Computed minimum direct gaps for crystals that contain oxygen

We calculate minimum direct gaps for 9 crystals that contain oxygen with PBE0@PBE, running GPAW, and list the results below. We take structures that were relaxed beforehand with PBEsol, not with the method of these calculations. The column of mean atomic mass comes from the chemical formula alone.

```
crystal,structure,minimum direct gap (eV),mean atomic mass (u)
LaNbO4,I4_1/a,7.012,49.30
SiO2,C222_1,8.193,20.03
La2Hf2O7,Fd-3m,6.811,67.89
LaYO3,P2_1/m,6.701,55.16
MgHf2CdO6,R3,6.140,58.97
W2MoO9,Cmmm,3.209,50.64
NaHO,P2_1/m,5.572,13.33
Li2PdO2,Immm,4.456,30.46
Mg4TeO7,F-43m,3.158,28.07
```

For the minimum direct gap, SiO2 leads the table with 8.193 eV, and Mg4TeO7 comes last with 3.158 eV. The mean atomic mass and the minimum direct gap vary here without any clear connection. Mean minimum direct gap: 6.841 eV for the 3 crystals that contain lanthanum, 5.121 eV for all others.